### Crystals of three elements and their computed density, mean nearest-neighbour distance and density of states near the Fermi level

Here we gather the calculated density, mean nearest-neighbour distance and density of states near the Fermi level of 10 crystals of three elements. Every value was obtained with r2SCAN+D3(BJ)-ATM using the unnamed code.

```
crystal,density (g/cm³),mean nearest-neighbour distance (Å),DOS within 0.2 eV of the Fermi level (states/eV per atom)
ZrTi3Ge2 (I4mm),6.19,2.686,0.9
Ti3IrSi4 (Pm),6.56,2.467,0.5
NbMoS4 (P-6m2),4.65,2.438,0.4
NbWO4 (P-6m2),7.92,2.050,0.4
ZrPd7As2 (I4/mmm),10.02,2.583,0.4
NaAlTe2 (Amm2),4.50,2.769,0.4
Hf3TiN4 (Cmmm),11.98,2.221,0.4
HfTaSe4 (P2/m),7.90,2.612,0.3
HfTiN2 (Pmmn),10.04,2.172,0.3
Sc5As4Se (I4/m),4.96,2.691,0.2
```

The density ranges from 4.50 g/cm³ for NaAlTe2 up to 11.98 g/cm³ for Hf3TiN4, so these two crystals mark the lowest and the highest density in the table. The table suggests that the density runs against the mean nearest-neighbour distance, so that a larger mean nearest-neighbour distance generally goes along with a lower density.

A counterexample is provided by HfTaSe4, whose mean nearest-neighbour distance of 2.612 Å is larger than the 2.438 Å of NbMoS4, while its density (7.90 g/cm³) is nevertheless higher than the 4.65 g/cm³ of NbMoS4. A mean density of 9.97 g/cm³ is found for the 3 crystals that contain hafnium, against 6.40 g/cm³ for all the rest.